### Summary of elastic constant C12, transverse speed of sound and minimum optical phonon frequency in crystals that contain arsenic

The table lists elastic constant C12, transverse speed of sound and minimum optical phonon frequency for 13 crystals that contain arsenic, calculated with LDA in CP2K.

```
crystal             C12 (GPa)  transverse speed of sound (km/s)  min. optical phonon at Γ (cm⁻¹)
Al3SbAs2 (I-4m2)         26.5                               3.1                            71.76
GaAlAs2 (P-4m2)          27.4                               3.1                            82.32
Al3Bi2As (P3m1)          35.2                               2.3                            34.05
Al3BiSbAs (P3m1)         36.2                               2.5                            39.93
Al2BiAs (P3m1)           41.0                               2.4                            30.45
AlInAs2 (R3m)            42.9                               2.7                            54.60
Al3Ga3SbAs5 (P3m1)       45.1                               2.9                            36.37
GaAs (wurtzite)          47.4                               2.9                            56.88
In2AsP (P3m1)            48.1                               2.4                            43.67
Al3As2P (P3m1)           49.2                               3.7                            68.28
Al7AsP6 (R3m)            54.6                               4.3                            51.83
Al4AsP3 (I-42m)          63.4                               4.1                           124.76
InBAsN (P3m1)            71.5                               3.4                            94.98
```

Al7AsP6 shows the highest transverse speed of sound here (4.3 km/s), while Al3Bi2As shows the lowest (2.3 km/s). Crystals whose minimum optical phonon frequency is higher tend to have a higher transverse speed of sound as well. An exception: GaAlAs2 has the higher minimum optical phonon frequency (82.32 cm⁻¹ against 51.83 cm⁻¹ for Al7AsP6) but a lower transverse speed of sound (3.1 km/s against 4.3 km/s). Averaged over the 3 crystals that contain bismuth, the transverse speed of sound is 2.4 km/s. For the rest it is 3.3 km/s.